The distance to the site's neighbours and change in volume per atom of 9 point defects in crystals that contain antimony were calculated with PBE, using VASP 6.6.1, and are collected in the table.

\begin{tabular}{lrrrr}
\hline
crystal & crystal structure & defect & mean distance to neighbours (Å) & change in volume (\%) \\
\hline
Ga3SbAs2 & P3m1 & 16.7\% Pb & 2.869 & 7.88 \\
Al4GaSb2As3 & R3m & Sn-doped, cell of 30 atoms & 2.788 & 2.43 \\
AlIn2Sb3 & I-4m2 & Te-doped, cell of 30 atoms & 2.967 & 1.06 \\
Si3Sb4 & I-43d & 16.7\% Ga & 2.725 & 1.03 \\
GaSb & zinc blende & 25\% Si & 2.683 & 0.61 \\
In4SbP2N & Pmm2 & 12.5\% Sn & 2.277 & 0.55 \\
GaInSbP & Pmm2 & Sn-doped, cell of 32 atoms & 2.713 & -0.13 \\
Ga4SbAs3 & R3m & 25\% Si & 2.473 & -0.55 \\
AlGaBiSb & P3m1 & 25\% Si, +0.75\% biaxial strain in the (0001) plane & 2.497 & -2.30 \\
\hline
\end{tabular}

The change in volume per atom ranges from -2.30 % for AlGaBiSb with 25% Si to 7.88 % for Ga3SbAs2 with 16.7% Pb. Crystals with a larger distance to the site's neighbours mostly have a larger change in volume per atom as well. Compare AlGaBiSb with 25% Si with In4SbP2N with 12.5% Sn: the distance to the site's neighbours is 2.497 Å and 2.277 Å respectively, so AlGaBiSb with 25% Si has the larger distance to the site's neighbours, yet its change in volume per atom is smaller (-2.30 % against 0.55 %). The 3 crystals that contain arsenic have a mean change in volume per atom of 3.25 %. The others average 0.14 %.